Crystals of space group I4/mmm that contain vanadium: basal-plane Drude plasma energy, c-axis product of resistivity and mean free path and volume per atom

Listed here are 6 crystals of space group I4/mmm that contain vanadium together with their basal-plane Drude plasma energy, c-axis product of resistivity and mean free path and volume per atom. The values come from PBEsol calculations run in GPAW 26.7.0.

```
crystal  basal-plane Drude plasma energy (eV)  c-axis product of resistivity and mean free path (×10⁻¹⁶ Ω m²)  volume per atom (Å³)
Ta2V                                    7.612                                                             6.4                  16.2
Nb2V                                    7.734                                                             5.6                  16.0
V2Sn                                    3.827                                                            11.9                  15.4
VW2                                     7.044                                                             8.9                  14.7
VMo2                                    7.438                                                             7.4                  14.5
V2Al                                    4.642                                                            36.8                  13.9
```

The volume per atom is largest for Ta2V and smallest for V2Al, with values of 16.2 Å³ and 13.9 Å³. Crystals with a larger c-axis product of resistivity and mean free path tend to have a smaller volume per atom. The trend does not hold for V2Sn and VMo2. Although V2Sn has a larger c-axis product of resistivity and mean free path (11.9 ×10⁻¹⁶ Ω m² versus 7.4 ×10⁻¹⁶ Ω m²), its volume per atom is larger, at 15.4 Å³ compared with 14.5 Å³.